Listed here are 11 films that contain oxygen and their band gap, electron affinity and ionisation energy, each value calculated by VASP 6.6.1 with r2SCAN+rVV10. Before these runs, each structure was relaxed with PBE.

| crystal | crystal structure | film | band gap (eV) | electron affinity (eV) | ionisation energy (eV) |
|---|---|---|---|---|---|
| GeO2(0001) | P3_121 | 5.8 Å | 2.304 | 6.23 | 8.54 |
| SnSiO4(010) | Cmmm | 13.0 Å | 1.833 | 5.80 | 7.63 |
| SnO2(0001) | P3_221 | 10.6 Å | 2.121 | 5.71 | 7.83 |
| TiO2(100) | P4_2/mnm | 11.6 Å | 2.415 | 5.62 | 8.03 |
| AlNO4(100) | I-4 | 6.9 Å | 2.692 | 4.58 | 7.27 |
| HfSnO4(100) | C2/m | 10.5 Å | 2.095 | 4.17 | 6.26 |
| Si2SeO3(001) | – | 7 Å, Se at the surface | 2.807 | 3.95 | 6.75 |
| Sr2ZrHfO6(001) | P2_1/c | 11.7 Å | 4.139 | 1.91 | 6.04 |
| MgO(001) | rock salt | 8.5 Å | 4.106 | 1.43 | 5.54 |
| La2O3(0001) | P-3m1 | 12.4 Å | 4.412 | 1.42 | 5.83 |
| Sr2MgB2O6(100) | C2/m | 8.0 Å | 3.858 | 0.81 | 4.67 |

Ionisation energy is highest for GeO2(0001) (8.54 eV) and lowest for Sr2MgB2O6(100) (4.67 eV). Electron affinity tends to be larger where ionisation energy is higher. Compare TiO2(100) and SnSiO4(010). TiO2(100) has a higher ionisation energy (8.03 eV vs 7.63 eV), but its electron affinity is smaller: 5.62 eV vs 5.80 eV.